# Minimum direct gap, ionisation energy and electron affinity in sheets that contain tin

I calculated the minimum direct gap, ionisation energy and electron affinity of 8 sheets that contain tin with r2SCAN, using VASP 6.6.1, and the table lists the results. The structures used here had been relaxed beforehand with r2SCAN+rVV10, not with the method of the calculations themselves.

```
crystal,form,minimum direct gap (eV),ionisation energy (eV),electron affinity (eV)
SnTe,single layer,0.964,4.2,3.2
GeSnBi4Te8,2 layers,0.884,5.1,4.2
GeSnSb4Te8,single layer,0.801,4.8,4.2
SnBiSbTe4,2 layers,0.627,4.9,4.3
GeSnS3,single layer,2.241,5.8,3.6
SnO,3 layers,2.179,4.4,3.8
SnSe,2 layers,1.472,4.6,3.4
SnSb2Te4,2 layers,0.564,4.7,4.2
```

No crystal here exceeds the minimum direct gap of GeSnS3, which is 2.241 eV, and none falls below that of SnSb2Te4, which is 0.564 eV. I see a general tendency for the electron affinity to be smaller in crystals whose minimum direct gap is larger. GeSnS3 has a larger minimum direct gap than SnTe (2.241 eV against 0.964 eV), yet its electron affinity is larger: 3.6 eV against 3.2 eV. Averaged over the 5 crystals that contain tellurium, the minimum direct gap comes to 0.768 eV, against 1.964 eV for the rest.